Table of electron affinity, band gap and ionisation energy for films with (11-20) faces that contain sulfur

This table covers electron affinity, band gap and ionisation energy for 15 films with (11-20) faces that contain sulfur. The numbers come from calculations. They were run in CP2K with PBE. Before these calculations, the structures were relaxed. The method for that step was PBEsol.

```
crystal	crystal structure	film	electron affinity (eV)	band gap (eV)	ionisation energy (eV)
Y4SeC2S(11-20)	–	7 Å, S at the surface	2.36	0.79	3.2
Pb5SeS4(11-20)	R-3m	4.2 Å	3.04	1.67	4.7
Pb2SeS(11-20)	R-3m	4.2 Å	3.11	1.65	4.8
Pb4SeS3(11-20)	R-3m	4.2 Å	3.12	1.68	4.8
Pb5Se2S3(11-20)	R-3m	4.2 Å	3.15	1.66	4.8
Al2CS(11-20)	P3m1	6.9 Å	3.35	1.57	4.9
Zn2SeS(11-20)	P3m1	5.8 Å	3.44	2.59	6.0
NaInS2(11-20)	R-3m	5.7 Å	3.49	1.39	4.9
Zn3SeS2(11-20)	P3m1	5.8 Å	3.59	2.26	5.9
ZnCd2Te2S(11-20)	P3m1	8.6 Å	3.72	1.61	5.3
Hg2SeS(11-20)	P3m1	4.3 Å	3.97	1.52	5.5
Cd5Se2S3(11-20)	R3m	6.3 Å	4.04	1.73	5.8
Cd4HgSe4S(11-20)	R3m	6.4 Å	4.04	1.44	5.5
ZnHgS2(11-20)	P3m1	5.9 Å	4.11	1.87	6.0
AlInS3(11-20)	R3c	9.4 Å	4.69	1.36	6.1
```

The ionisation energy and the electron affinity tend to rise together. A higher ionisation energy usually comes with a larger electron affinity. Some crystals may not follow. Not every pair fits. Zn2SeS(11-20) has the higher ionisation energy, 6.0 eV compared with 5.5 eV for Hg2SeS(11-20). Its electron affinity, 3.44 eV, is smaller than the 3.97 eV of Hg2SeS(11-20).

Zn3SeS2(11-20) and Cd4HgSe4S(11-20) likewise go against the tendency. The ionisation energy of Zn3SeS2(11-20) is 5.9 eV, and that of Cd4HgSe4S(11-20) is 5.5 eV. The higher ionisation energy belongs to Zn3SeS2(11-20). Even so, Zn3SeS2(11-20) has the smaller electron affinity. Its value is 3.59 eV, compared with 4.04 eV for Cd4HgSe4S(11-20). The top value of the ionisation energy belongs to AlInS3(11-20): 6.1 eV. The bottom value belongs to Y4SeC2S(11-20): 3.2 eV. 4 of the crystals contain zinc. Their mean ionisation energy is 5.8 eV. For the others it is 5.0 eV.